Sodium-doped crystals, with distance to the site's neighbours and maximum gap near the Fermi level

Here are 16 sodium-doped crystals. The distance to the site's neighbours and maximum gap near the Fermi level in each row come from r2SCAN calculations run in VASP.

| crystal | crystal structure | defect | mean distance to neighbours (Å) | max. gap near the Fermi level (eV) |
|---|---|---|---|---|
| K4HgP2 | R-3m | Na-doped, cell of 28 atoms | 3.59 | 1.266 |
| KLaHf2O6 | I-42m | Na-doped, cell of 40 atoms | 3.13 | 4.590 |
| SrS | rock salt | Na-doped, cell of 32 atoms | 3.05 | 3.029 |
| CaCd2P2 | P-3m1 | Na-doped, cell of 30 atoms | 3.04 | 1.356 |
| MgTe | wurtzite | Na-doped, cell of 36 atoms | 3.01 | 2.981 |
| MgHgTe2 | R3m | Na-doped, cell of 28 atoms | 2.97 | 0.639 |
| K2CaC2O6 | R-3m | Na-doped, cell of 44 atoms | 2.90 | 4.996 |
| KBrO3 | R3m | Na-doped, cell of 35 atoms | 2.88 | 4.043 |
| KLaTi2O6 | P4/mmm | Na-doped, cell of 40 atoms | 2.81 | 2.306 |
| LiBr | wurtzite | Na-doped, cell of 36 atoms | 2.77 | 5.605 |
| RbKH2 | P4/mmm | Na-doped, cell of 32 atoms | 2.74 | 3.005 |
| InCuSe2 | I-42d | Na-doped, cell of 32 atoms | 2.73 | 0.222 |
| MgZnCd2Se4 | Amm2 | Na-doped, cell of 32 atoms | 2.72 | 1.497 |
| Li2S | antifluorite | Na-doped, cell of 48 atoms | 2.60 | 3.872 |
| SrF2 | fluorite | Na-doped, cell of 24 atoms | 2.52 | 7.426 |
| Sc4C3 | I-43d | Na-doped, cell of 28 atoms | 2.45 | 0.637 |

Between the distance to the site's neighbours and the maximum gap near the Fermi level there is no clear pattern here. The distance to the site's neighbours ranges from 2.45 Å for Na-doped Sc4C3 up to 3.59 Å for Na-doped K4HgP2. Same distance to the site's neighbours within a small margin, 2.81 Å for Na-doped KLaTi2O6 and 2.77 Å for Na-doped LiBr, but a clear gap in maximum gap near the Fermi level: 2.306 eV and 5.605 eV.